Calculated elastic constant C44, minimum optical phonon frequency and elastic constant C11 of crystals of two elements

Ran 16 crystals of two elements in SevenNet with SevenNet-l3i5. The table lists the resulting elastic constant C44, minimum optical phonon frequency and elastic constant C11.

| crystal | structure | C44 (GPa) | min. optical phonon at Γ (cm⁻¹) | C11 (GPa) |
|---|---|---|---|---|
| Zn3Bi2 | Pn-3m | 0.90 | -46.83 | 33.2 |
| CdTe | wurtzite | 10.11 | 27.26 | 51.8 |
| Ta3S4 | P6_3/m | 54.63 | 44.41 | 139.7 |
| Si7Ge5 | P3m1 | 37.87 | 48.37 | 140.6 |
| Si11Ge3 | R3m | 39.52 | 49.13 | 150.6 |
| Al5Ni | P4/mmm | 19.70 | 62.87 | 162.9 |
| HfNb2 | cubic Laves | 2.74 | 69.17 | 156.0 |
| Cu7Au | P-6m2 | 32.57 | 69.48 | 196.4 |
| In2O3 | R-3c | 54.58 | 116.97 | 255.6 |
| Co7Ru | P4/mmm | 144.87 | 120.12 | 207.9 |
| Ta2C | CdI2 type | 91.04 | 123.30 | 374.9 |
| InNi3 | I4/mmm | 79.42 | 126.16 | 202.6 |
| Pt2Si | antifluorite | 28.80 | 127.36 | 217.9 |
| Ga2O3 | R-3c | 66.99 | 137.82 | 347.4 |
| AlCo2 | P-3m1 | 62.18 | 159.42 | 366.7 |
| V2N | I4_1/amd | 94.85 | 180.62 | 541.9 |

V2N has the highest minimum optical phonon frequency in the table, 180.62 cm⁻¹. Zn3Bi2 has the lowest, -46.83 cm⁻¹. Sorting by elastic constant C11 roughly sorts by minimum optical phonon frequency too. A higher elastic constant C11 mostly goes with a higher minimum optical phonon frequency.

In2O3 is an exception with respect to InNi3. Its elastic constant C11 is higher (255.6 GPa against 202.6 GPa), but its minimum optical phonon frequency is lower (116.97 cm⁻¹ against 126.16 cm⁻¹). Ta2C also goes against the trend when compared with Pt2Si. Its elastic constant C11 is higher (374.9 GPa vs. 217.9 GPa). Yet its minimum optical phonon frequency is lower (123.30 cm⁻¹ vs. 127.36 cm⁻¹). Negative values in the phonon table are imaginary frequencies. The structure is not stable in this form.